The net spin moment per atom and volume per atom shown for these 8 crystals of space group P-6m2 come from PBEsol calculations run in GPAW.

```
crystal     net moment per atom (μB)  volume per atom (Å³)
Co2NiCu                         0.99                 10.72
Co4NiGe                         0.86                 10.97
Co3NiCu3Ag                      0.67                 11.65
Co3Mo                           0.96                 11.76
TaMnFe4                         1.44                 12.11
TiTa8AlC6                       0.03                 12.79
Fe3Ge2                          1.05                 13.13
Mn2SeS                          0.00                 15.71
```

At 15.71 Å³, the volume per atom of Mn2SeS is the largest in the table. That of Co2NiCu, at 10.72 Å³, is the smallest. No clear link between the volume per atom and the net spin moment per atom appears in these data. A mean volume per atom of 11.28 Å³ holds for the 4 crystals that contain cobalt, and one of 13.44 Å³ for the others.